# Computed formation energies for crystals of three elements

For this table we took 19 crystals of three elements and ran PBE+D3(BJ) calculations in VASP 6.6.1 to get their formation energies. Mean atomic mass was taken straight from the formula rather than from the calculations.

\begin{tabular}{lrrr}
\hline
crystal & structure & mean atomic mass (u) & formation energy (eV/atom) \\
\hline
NaMgF3 & cubic perovskite & 20.86 & -3.260 \\
LaAlO3 & P3m1 & 42.78 & -2.843 \\
SbPO4 & P2\_1/m & 36.12 & -1.946 \\
AuBiF4 & Cmmm & 80.32 & -1.543 \\
ScAuCl4 & C2/m & 63.95 & -1.397 \\
TaBiCl8 & P2 & 67.35 & -1.277 \\
SnPb3O4 & Pm & 100.54 & -1.202 \\
TaW3S8 & P-6m2 & 82.41 & -0.991 \\
ReMo3S8 & Pmm2 & 60.88 & -0.855 \\
VSbBr8 & P2 & 81.19 & -0.854 \\
W2SeS3 & Pm & 90.47 & -0.845 \\
NbMo3Se8 & P-6m2 & 84.38 & -0.713 \\
CdPtBr6 & R-3m & 98.36 & -0.639 \\
Si3Ge3N8 & R-3m & 29.59 & -0.610 \\
WMo3Se8 & Pm & 91.95 & -0.532 \\
NbSbSe4 & P-6m2 & 88.43 & -0.380 \\
Bi3SbTe6 & R-3m & 151.43 & -0.204 \\
GeSbSe & Pnna & 91.12 & -0.092 \\
In2SbAs & R3m & 106.58 & -0.084 \\
\hline
\end{tabular}

Of all the crystals, In2SbAs had the highest formation energy, -0.084 eV/atom, and NaMgF3 had the lowest formation energy, -3.260 eV/atom. There was a rough trend: a higher mean atomic mass tended to come with a higher formation energy.

Take SnPb3O4 and Si3Ge3N8. SnPb3O4 had a higher mean atomic mass (100.54 u vs. 29.59 u) but a lower formation energy (-1.202 eV/atom vs. -0.610 eV/atom), which went against the trend. We grouped together the 3 crystals that contain oxygen. Their formation energy averaged -1.997 eV/atom, while the other crystals averaged -0.892 eV/atom.